The formation energy, density, minimum optical phonon frequency and mean nearest-neighbour distance given here for 9 crystals of space group I-4 that contain oxygen come from MACE-MPA-0 calculations in MACE 0.3.16.

```
crystal     formation energy (eV/atom)  density (g/cm³)  min. optical phonon at Γ (cm⁻¹)  mean nearest-neighbour distance (Å)
SrCaGaSbO6                     -2.3679             5.58                          -106.86                                2.110
SrZrSnPbO6                     -2.4887             7.04                           -85.15                                2.200
SrZrOsPbO6                     -2.2471             8.15                           -44.58                                2.157
ZnCu2SnO4                      -1.0582             5.88                            28.38                                2.030
Cd4SiSnO8                      -1.6389             5.61                            47.29                                1.935
AgSnBO4                        -1.5826             5.14                            50.45                                1.688
AgSiBO4                        -2.1775             4.30                            95.17                                1.643
TaNbAl2O8                      -2.9462             6.29                           154.70                                1.837
BPO4                           -2.4841             2.64                           207.48                                1.483
```

Of these crystals, SrZrOsPbO6 has the highest density, at 8.15 g/cm³, and BPO4 the lowest density, at 2.64 g/cm³. As a rule, the mean nearest-neighbour distance is larger where the density is higher.

TaNbAl2O8 and SrCaGaSbO6 run against the tendency. TaNbAl2O8 has the higher density, 6.29 g/cm³ against 5.58 g/cm³, yet the smaller mean nearest-neighbour distance, 1.837 Å against 2.110 Å. Of the crystals, 3 contain boron. Their mean density is 4.03 g/cm³, against 6.42 g/cm³ for the rest.

Negative entries in the phonon table denote imaginary frequencies. Their presence shows that the structure is not stable in this form.